Below are 12 crystals of four elements with their minimum optical phonon frequency, elastic constant C33 and Poisson's ratio, calculated with SevenNet-0 using SevenNet. The mean atomic mass is not a calculated result. It follows from the formula.

```
crystal,structure,mean atomic mass (u),min. optical phonon at Γ (cm⁻¹),C33 (GPa),Poisson's ratio
ZrTiCrN3,I4mm,38.85,112.9,286.64,0.3514
SrMnTeO6,P312,40.68,111.3,99.42,0.3012
TiNbCrN3,P3m1,39.13,89.0,158.87,0.3622
MnFeNi9Pt,P4mm,69.51,80.0,241.50,0.3639
Zn3CdSeS3,R3m,60.46,71.3,103.47,0.3342
Al4AgRhRu2,R-3m,65.11,68.7,240.36,0.3892
ScAlCu2O4,P-3m1,32.88,58.6,464.29,0.3403
Co2NiRuSi8,R3m,41.86,41.1,199.23,0.4583
ZrHfSnSe6,P3m1,95.81,20.9,72.41,0.3818
Pb3BPO3,P6_3/mmc,88.92,-35.0,71.55,0.3451
Ba2CaHf3O9,P-3m1,66.28,-130.1,276.83,0.2710
Li2V3MnO8,R3m,24.97,-175.4,133.61,0.3916
```

The Poisson's ratio does not follow the minimum optical phonon frequency in any clear way. The highest Poisson's ratio belongs to Co2NiRuSi8 (0.4583), the lowest Poisson's ratio to Ba2CaHf3O9 (0.2710). Crystals that contain oxygen (5 of them) average 0.3298 in Poisson's ratio, against 0.3773 for the remainder.

Read any negative entry as an imaginary frequency. A mode like that tells us this form of the structure is not stable.